### Results for crystals of space group I4mm: calculated mean nearest-neighbour distance, band gap and density

Calculations with LDA in CP2K provided the mean nearest-neighbour distance, band gap and density of 10 crystals of space group I4mm, which are presented in the following table. Calculations of this kind do not establish whether all of these crystals can be made, and some of them exist only on paper.

| crystal | mean nearest-neighbour distance (Å) | band gap (eV) | density (g/cm³) |
|---|---|---|---|
| SnSb | 2.8420 | 0.00 | 7.0 |
| HgSnPb3S5 | 2.7499 | 0.00 | 7.8 |
| ZrTiAl6 | 2.7385 | 0.00 | 4.0 |
| MgSnPb3S5 | 2.6907 | 0.17 | 6.6 |
| SnAs | 2.6662 | 0.00 | 6.8 |
| GaMoAs | 2.6323 | 0.00 | 9.1 |
| CdSnO2 | 2.1458 | 0.72 | 6.3 |
| ZrTiPb2O6 | 2.0285 | 2.06 | 8.3 |
| ZrTiSn2O6 | 1.9929 | 1.39 | 6.1 |
| ZrTiGe2O6 | 1.9362 | 1.41 | 5.0 |

- Moving down the group for the element that varies gives ZrTiGe2O6 1.41 eV, ZrTiSn2O6 1.39 eV, ZrTiPb2O6 2.06 eV, a sequence in which the band gap follows no single direction.
- Crystals with a larger band gap tend to have a smaller mean nearest-neighbour distance, although the trend is not without exceptions.
- An exception is MgSnPb3S5. Its band gap (0.17 eV) is larger than that of GaMoAs (0.00 eV), yet its mean nearest-neighbour distance, 2.6907 Å, is larger than the 2.6323 Å of GaMoAs.